**Density of states near the Fermi level and substitution energy across a set of point defects in crystals that contain carbon**

For 9 point defects in crystals that contain carbon, we calculated the density of states near the Fermi level and substitution energy with r2SCAN, running the unnamed code. Here is what came out.

| crystal | crystal structure | defect | DOS within 0.4 eV of the Fermi level (states/eV per atom) | substitution energy (eV) |
|---|---|---|---|---|
| Hf5NbC6 | P-3m1 | Ta-doped, cell of 48 atoms | 0.183 | -0.2 |
| Zr2Hf2CN3 | R3m | B-doped, cell of 32 atoms | 0.266 | 2.5 |
| Ti3WC2 | Ima2 | N-doped, cell of 24 atoms | 0.587 | -1.3 |
| Nb5C2N3 | Cm | Ti-doped, cell of 30 atoms | 0.470 | 0.0 |
| TaVC2 | R-3m | W-doped, cell of 28 atoms | 0.410 | 1.7 |
| Zr2NbC2N | P-3m1 | Ta-doped, cell of 24 atoms | 0.252 | -0.1 |
| Ti3VAl2C2 | P3m1 | Hf-doped, cell of 32 atoms | 0.415 | 0.4 |
| Zr3CN | R-3 | Sc-doped, cell of 30 atoms | 0.584 | 0.3 |
| Ti2GaC | P6_3/mmc | N-doped, cell of 32 atoms | 0.349 | -2.0 |

As far as this table goes, the substitution energy and the density of states near the Fermi level look unrelated.